Volume per atom and formation energy of crystals that contain gallium

Here we look at 16 crystals that contain gallium. Their volume per atom and formation energy were calculated with LDA in the unnamed code and are given in the table. The column with the mean atomic mass needs no calculation, since the formula fixes it.

```
crystal      structure  mean atomic mass (u)  volume per atom (Å³)  formation energy (eV/atom)
GaAl3N4           Amm2                    26                10.866                     −1.4206
GaAlN2            Cmmm                    31                11.102                     −1.1795
Al7Ga             R-3m                    32                16.150                      0.0013
ZnGa2SiO6         I4/m                    33                 9.898                     −1.8744
Ga4PN3           P-43m                    44                12.963                     −0.4615
Mn2CrGaN      P4_2/mmc                    49                10.199                     −0.4628
Ga2In2P3F3          R3                    52                19.741                     −0.8868
Y3GaInN5           R3m                    52                12.621                     −1.2425
GaAgSO             R3m                    56                13.629                     −0.7416
La2GaNi8Cu       P-6m2                    73                13.693                     −0.3428
Lu3GaInN5          R3m                    78                11.898                     −1.3001
Ga2In2Se3S        P3m1                    80                24.865                     −0.5100
GaCuTeSe    I2_12_12_1                    85                23.299                     −0.3194
Ga2BSb3             Cc                    86                23.723                      0.1027
Ga2HgAs2          Cmmm                    98                19.671                      0.0582
GaInSb2           P3m1                   107                30.613                     −0.0670
```

- The volume per atom and the formation energy mostly rise together here.
- Ga2In2Se3S and Al7Ga go against this. Although Ga2In2Se3S has the larger volume per atom of the two, 24.865 Å³ against 16.150 Å³, its formation energy is lower, −0.5100 eV/atom against 0.0013 eV/atom.
- The highest formation energy belongs to Ga2BSb3 (0.1027 eV/atom). The lowest formation energy belongs to ZnGa2SiO6 (−1.8744 eV/atom).
- Averaged over the 6 crystals that contain nitrogen, the formation energy is −1.0112 eV/atom. For the rest it is −0.4580 eV/atom.